**Crystals of four elements: shear modulus and elastic constant C33**

Calculated with SevenNet-0 in SevenNet 0.13.0, the shear modulus and elastic constant C33 of 9 crystals of four elements are summarized in the following table. Only the mean atomic mass is derived from the formula, not from the calculations.

```
crystal             shear modulus (GPa)  mean atomic mass (u)  C33 (GPa)
LaErAsP (R3m)                     35.06                103.02     110.81
HfCoPtSi2 (I-4m2)                 37.17                 97.73     322.73
HfTa2Nb2N5 (I4mm)                106.69                 79.62     480.47
Ga2CuAgSe4 (I-4)                  16.48                 78.34      64.74
HfSnSO2 (P4/mmm)                  58.55                 72.25     190.92
WPb2TeO8 (I-4)                    18.39                 71.15      81.51
HfTi3NbN5 (R3m)                  101.09                 48.50     330.42
LuYSc2O6 (P-6m2)                  66.82                 44.98     208.68
SrCaTi2O6 (P4/mmm)                96.96                 31.94     312.04
```

A higher elastic constant C33 is, for most entries, accompanied by a higher shear modulus. Exceptions do occur. HfCoPtSi2 has a higher elastic constant C33 than LuYSc2O6 (322.73 GPa against 208.68 GPa), yet its shear modulus is lower (37.17 GPa against 66.82 GPa). Among the crystals listed, the highest elastic constant C33 is found for HfTa2Nb2N5, at 480.47 GPa, while Ga2CuAgSe4 has the lowest, at 64.74 GPa. A mean elastic constant C33 of 331.13 GPa is found for the 4 crystals that contain hafnium, and one of 155.56 GPa for all others.